### Computed work function and density of states near the Fermi level for films that contain phosphorus

This table brings together 12 films that contain phosphorus and reports their work function and density of states near the Fermi level, which we compute with LDA in VASP. Before these calculations, the crystal structures had been relaxed with PBE.

| crystal | crystal structure | film | work function (eV) | DOS within 0.2 eV of the Fermi level (states/eV per atom) |
|---|---|---|---|---|
| Zr2CoP(010) | P2_1/m | 3.6 Å | 3.776 | 1.041 |
| Cs2ZrAsP(010) | Immm | 10.7 Å | 3.110 | 0.890 |
| CsMn2P2(101) | I4/mmm | 11.1 Å | 3.978 | 0.692 |
| Sc3PSe2(110) | – | 12 Å, P at the surface | 4.005 | 0.619 |
| Mo5P2C3(11-20) | – | 7 Å, P at the surface | 4.769 | 0.582 |
| Ta2AsP(010) | Imm2 | 6.8 Å | 4.974 | 0.513 |
| TaP(11-20) | WC type | 11.6 Å | 4.473 | 0.485 |
| WP2(100) | C2/m | 14.9 Å | 4.895 | 0.439 |
| Al2AsP(11-20) | R-3m | 16.4 Å | 4.890 | 0.374 |
| SnP(11-20) | P-3m1 | 8.3 Å | 4.803 | 0.183 |
| B7Sb2P5(110) | – | 11 Å, Sb at the surface | 4.291 | 0.164 |
| B3PN2(010) | Cm | 8.0 Å | 5.995 | 0.079 |

B3PN2(010) has the lowest density of states near the Fermi level of the set and Zr2CoP(010) the highest, with 0.079 states/eV per atom and 1.041 states/eV per atom. Crystals with a larger work function tend to have a lower density of states near the Fermi level. Compare Ta2AsP(010) with B7Sb2P5(110): the work function of Ta2AsP(010), 4.974 eV, exceeds that of B7Sb2P5(110), 4.291 eV, yet the density of states near the Fermi level of Ta2AsP(010), 0.513 states/eV per atom, is higher than the 0.164 states/eV per atom of B7Sb2P5(110). The work function hardly separates Mo5P2C3(11-20) from SnP(11-20), at 4.769 eV and 4.803 eV, while the density of states near the Fermi level does, at 0.582 states/eV per atom and 0.183 states/eV per atom.